For 8 films that contain nitrogen, the band gap, ionisation energy and electron affinity were calculated with PBEsol, using VASP, and are collected in the table below.

```
crystal           crystal structure                     film  band gap (eV)  ionisation energy (eV)  electron affinity (eV)
Li2SnN2(10-11)                P-3m1                    5.0 Å           1.10                     3.1                     2.0
MgTiIn2N4(11-20)              P-6m2                    7.0 Å           0.80                     4.7                     3.9
Sc3AlInN5(010)                 Imm2                    9.0 Å           0.86                     4.0                     3.2
Ga2InN3(110)                      –  10 Å, In at the surface           0.17                     4.8                     4.6
Li3CuHN(001)                      –  10 Å, Cu at the surface           0.59                     4.6                     4.0
AlN(110)                zinc blende                   10.8 Å           2.58                     5.6                     3.1
TaNO(110)                    P2_1/c                    7.0 Å           1.72                     5.4                     3.7
MgZn2N2(10-11)                P-3m1                    5.1 Å           0.25                     3.8                     3.6
```

Crystals with a larger electron affinity tend to have a smaller band gap, though not without exception. The trend does not hold for MgTiIn2N4(11-20) and MgZn2N2(10-11). Although MgTiIn2N4(11-20) has the larger electron affinity, 3.9 eV compared with 3.6 eV, its band gap of 0.80 eV is larger than that of MgZn2N2(10-11), 0.25 eV. The band gap ranges from 0.17 eV for Ga2InN3(110) to 2.58 eV for AlN(110).